Calculations were carried out with Quantum ESPRESSO 7.5 at the PBE level for 8 films that contain nitrogen. The electron affinity and mean nearest-neighbour distance obtained are listed below.

```
crystal         crystal structure    film  electron affinity (eV)  mean nearest-neighbour distance (Å)
HfAlN2F(11-20)              P-6m2   8.3 Å                     3.5                                 1.87
LuN(001)                rock salt  11.9 Å                     3.0                                 2.30
AlN(10-10)               P6_3/mmc   8.6 Å                     3.0                                 1.89
Li2CN2(100)                I4/mmm   7.4 Å                     1.4                                 1.55
BaCSNCl(010)               P2_1/m   7.0 Å                     1.7                                 1.98
AlB3N4(11-20)                P3m1   4.1 Å                     3.5                                 1.53
MgGeN2(100)                Pna2_1   8.3 Å                     3.6                                 1.86
ScInN2(010)                  C2/m   6.5 Å                     4.0                                 2.13
```

Of all entries, LuN(001) has the largest mean nearest-neighbour distance and AlB3N4(11-20) the smallest, with 2.30 Å and 1.53 Å respectively. From the values obtained, no clear connection between the mean nearest-neighbour distance and the electron affinity is found. A pair with closely matching mean nearest-neighbour distances is formed by Li2CN2(100) (1.55 Å) and AlB3N4(11-20) (1.53 Å). Their electron affinities are nevertheless clearly apart, at 1.4 eV and 3.5 eV.